Calculations with PET-OMat-S+D3(BJ), run in UPET, provide the elastic constant C12, volume per atom and Young's modulus of the 18 crystals that contain indium listed below. The column for mean atomic mass follows from the formula of each crystal and does not depend on the calculations.

| crystal | C12 (GPa) | mean atomic mass (u) | volume per atom (Å³) | Young's modulus (GPa) |
|---|---|---|---|---|
| GaInS2 (P6_3mc) | 26.79 | 62.2 | 23.834 | 42 |
| Ga4In4Sb4As3P (P3m1) | 38.72 | 92.6 | 28.305 | 67 |
| Ga3InTe4 (P3m1) | 21.45 | 104.3 | 31.070 | 41 |
| In2GeTe (I-42d) | 33.31 | 107.5 | 32.877 | 48 |
| GaIn2B3P3N3 (P31m) | 71.34 | 38.9 | 13.049 | 214 |
| In4Sb3P (P-43m) | 38.20 | 106.9 | 32.557 | 53 |
| In2Te5 (I4/m) | 8.77 | 123.9 | 33.505 | 39 |
| Al3GaIn4Se6S2 (P3m1) | 25.75 | 71.7 | 25.811 | 46 |
| In2TeS (P3m1) | 22.62 | 97.3 | 30.479 | 35 |
| In2SbI (P6_3mc) | 12.72 | 119.6 | 40.037 | 20 |
| In2AsP (R3m) | 40.30 | 83.9 | 27.047 | 72 |
| AlGa3In2N6 (P31m) | 107.11 | 45.8 | 12.614 | 221 |
| InAlSb2 (P3m1) | 32.24 | 96.3 | 31.990 | 53 |
| In2SeS (P3m1) | 24.21 | 85.2 | 27.683 | 40 |
| GaIn2As3 (I-4m2) | 26.28 | 87.4 | 26.646 | 71 |
| GaIn3TeSeS2 (P3m1) | 23.59 | 85.6 | 27.961 | 41 |
| Ga3InSb4 (P-43m) | 35.87 | 101.4 | 30.294 | 63 |
| Ga4In4Se5S3 (P3m1) | 23.05 | 76.8 | 25.728 | 42 |

The elastic constant C12 is highest for AlGa3In2N6, with 107.11 GPa, and lowest for In2Te5, with 8.77 GPa. A higher Young's modulus is usually accompanied by a higher elastic constant C12 in this table. Not every crystal fits. GaIn2As3 has a higher Young's modulus than In4Sb3P (71 GPa against 53 GPa), but a lower elastic constant C12 (26.28 GPa against 38.20 GPa). A further counterexample is provided by Ga4In4Se5S3 and In2SeS. Although the Young's modulus of Ga4In4Se5S3 is higher (42 GPa against 40 GPa), its elastic constant C12 is lower, at 23.05 GPa as opposed to 24.21 GPa for In2SeS. For the 3 crystals that contain aluminium, the elastic constant C12 averages 55.03 GPa. The other crystals have a mean value of 29.81 GPa.